Results for crystals of three elements: band gap on the k-point mesh and maximum atomic spin moment

For 13 crystals of three elements, the band gap on the k-point mesh and maximum atomic spin moment were calculated with r2SCAN using VASP 6.6.1. The results are collected in the following table. Prior to these calculations, the structures had been relaxed with PBE+U. Gaps under 0.1 eV are given as zero.

<table>
<tr><th>crystal</th><th>structure</th><th>gap on the k-point mesh (eV)</th><th>max. spin moment of an atom (μB)</th></tr>
<tr><td>Sr4Mn2O7</td><td>Cmce</td><td>2.1</td><td>3.60</td></tr>
<tr><td>Ba4Fe2O7</td><td>P2_1/c</td><td>1.9</td><td>3.89</td></tr>
<tr><td>Na5MnO4</td><td>Pmn2_1</td><td>1.3</td><td>3.57</td></tr>
<tr><td>Cs2V4O9</td><td>P4_2/m</td><td>1.3</td><td>1.05</td></tr>
<tr><td>CaFeF4</td><td>I4/mcm</td><td>1.1</td><td>3.70</td></tr>
<tr><td>K2Co6O7</td><td>Pnnm</td><td>1.1</td><td>2.54</td></tr>
<tr><td>Na4Ni2O5</td><td>Fddd</td><td>1.0</td><td>0.70</td></tr>
<tr><td>Cr2TlO5</td><td>Pmn2_1</td><td>0.1</td><td>1.91</td></tr>
<tr><td>Co2Sn3O8</td><td>R-3m</td><td>0.0</td><td>2.61</td></tr>
<tr><td>K3V2F9</td><td>P-62c</td><td>0.0</td><td>1.87</td></tr>
<tr><td>CoNi2O4</td><td>spinel</td><td>0.0</td><td>0.00</td></tr>
<tr><td>Mn7ZnO12</td><td>R-3</td><td>0.0</td><td>3.85</td></tr>
<tr><td>MnCu2O3</td><td>Pmmn</td><td>0.0</td><td>4.42</td></tr>
</table>

Among the entries, MnCu2O3 has the largest maximum atomic spin moment, at 4.42 μB, and CoNi2O4 has the smallest maximum atomic spin moment, at 0.00 μB. No clear relation between maximum atomic spin moment and band gap on the k-point mesh can be seen in this table. Although the maximum atomic spin moment of Ba4Fe2O7 (3.89 μB) is close to that of Mn7ZnO12 (3.85 μB), the two differ clearly in band gap on the k-point mesh, with 1.9 eV against 0.0 eV.